# Films with (111) faces that contain platinum, calculated surface energy and mean nearest-neighbour distance

The table lists the surface energy and mean nearest-neighbour distance of 7 films with (111) faces that contain platinum, calculated with PET-OMAD-S in UPET.

\begin{tabular}{lrrrr}
\hline
crystal & crystal structure & film & surface energy (J/m²) & mean nearest-neighbour distance (Å) \\
\hline
Pt(111) & fcc & 20.5 Å & 1.592 & 2.763 \\
PtSn2(111) & fluorite & 15.1 Å & 0.606 & 2.758 \\
In2Pt(111) & antifluorite & 14.7 Å & 0.826 & 2.745 \\
HgPt3(111) & Cu3Au type & 4.6 Å & 1.190 & 2.707 \\
TiPt3(111) & Cu3Au type & 6.8 Å & 1.874 & 2.703 \\
Cu3Pt(111) & Cu3Au type & 10.8 Å & 1.628 & 2.565 \\
PtRu3(111) & Cu3Au type & 4.4 Å & 2.121 & 2.531 \\
\hline
\end{tabular}

Crystals with a higher surface energy mostly have a smaller mean nearest-neighbour distance. Pt(111) and In2Pt(111) do not fit. The surface energy is higher for Pt(111) (1.592 J/m² against 0.826 J/m²), while the mean nearest-neighbour distance of Pt(111) is larger (2.763 Å against 2.745 Å). Surface energy ranges from 0.606 J/m² for PtSn2(111) to 2.121 J/m² for PtRu3(111).